**Electron affinity and band gap calculated for films that contain iodine**

The table lists the electron affinity and band gap of 12 films that contain iodine, calculated with HSE06@PBE in GPAW. The geometries were taken from an earlier relaxation with r2SCAN.

| crystal | crystal structure | film | electron affinity (eV) | band gap (eV) |
|---|---|---|---|---|
| Rb2PtI6(111) | Fm-3m | 19.3 Å | 4.768 | 1.3 |
| AuTeI(001) | P2_1/c | 14.3 Å | 4.762 | 1.7 |
| RbAuI3(100) | C2/m | 17.6 Å | 4.427 | 1.1 |
| CsI3(001) | Pnma | 5.0 Å | 3.681 | 3.0 |
| TlI(110) | CsCl type | 8.9 Å | 3.608 | 2.3 |
| CsICl2(10-10) | R-3m | 3.6 Å | 3.339 | 4.0 |
| Cs2ZrI6(111) | Fm-3m | 6.7 Å | 3.053 | 3.3 |
| KIO3(11-20) | R3m | 9.2 Å | 2.586 | 4.4 |
| CaI2(001) | Pnnm | 11.4 Å | 1.958 | 4.7 |
| CsTlICl(110) | P4mm | 10.3 Å | 1.897 | 3.5 |
| CsRb2I3(001) | – | 12 Å, Rb at the surface | 1.677 | 4.6 |
| Cs2IBr(110) | P4/mmm | 15.5 Å | 1.227 | 4.6 |

- CaI2(001) shows the largest band gap in the table, 4.7 eV, while RbAuI3(100) shows the smallest, 1.1 eV.
- The electron affinity and the band gap tend to run in opposite directions: a larger electron affinity usually comes with a smaller band gap.
- KIO3(11-20) and CsTlICl(110) run against this tendency. The electron affinity is 2.586 eV for KIO3(11-20) and 1.897 eV for CsTlICl(110), but the band gap of KIO3(11-20), 4.4 eV, is larger than that of CsTlICl(110), 3.5 eV.
- The mean band gap is 3.8 eV for the 6 crystals that contain caesium and 2.6 eV for all others.